## Table of effective electron mass and minimum direct gap for crystals of four elements

This table lists the effective electron mass and minimum direct gap of 16 crystals of four elements, which I calculated with PBE in CP2K. All structures come from an earlier relaxation with r2SCAN, and I used them as they were. The mean atomic mass is not a result of the calculations. It follows directly from each formula.

| crystal | structure | mean atomic mass (u) | electron mass (mₑ) | minimum direct gap (eV) |
|---|---|---|---|---|
| CdPbSeS | P3m1 | 108 | 0.272 | 0.8 |
| ZrSnPb2Se6 | Cm | 110 | 0.587 | 0.9 |
| SrAl2SnO6 | I-42m | 36 | 0.333 | 1.1 |
| Mg3Pb3Se4S2 | P4mm | 90 | 0.254 | 1.1 |
| Al2GaInSe6 | Cm | 71 | 0.240 | 1.3 |
| LiScAg2Cl6 | Fm-3m | 48 | 0.354 | 1.7 |
| HfTiGe2O6 | Fm-3m | 47 | 0.280 | 1.7 |
| NaLaTi2O6 | P4/mmm | 35 | 0.596 | 2.2 |
| Sr3HfTi2O9 | P4/mmm | 45 | 0.622 | 2.2 |
| TaPb2BiO6 | C2/m | 90 | 0.430 | 2.2 |
| HfSnPb2O6 | P4/mmm | 81 | 0.298 | 2.4 |
| BaCaTi2O6 | Amm2 | 37 | 0.668 | 2.4 |
| NaLaZr2O6 | I-42m | 44 | 1.082 | 3.7 |
| LaLuAl2O6 | I-42m | 46 | 0.635 | 3.8 |
| HfSi2GeO8 | P3m1 | 36 | 0.631 | 4.1 |
| ZrSi2GeO8 | P3 | 29 | 0.681 | 4.7 |

In this table NaLaZr2O6 reaches the largest effective electron mass, 1.082 mₑ, while Al2GaInSe6 has the smallest effective electron mass, 0.240 mₑ. On the whole, a larger effective electron mass goes with a larger minimum direct gap in this table. This does not hold for ZrSnPb2Se6 and HfTiGe2O6: ZrSnPb2Se6 has the larger effective electron mass of the two, 0.587 mₑ against 0.280 mₑ, and still the smaller minimum direct gap, 0.9 eV against 1.7 eV.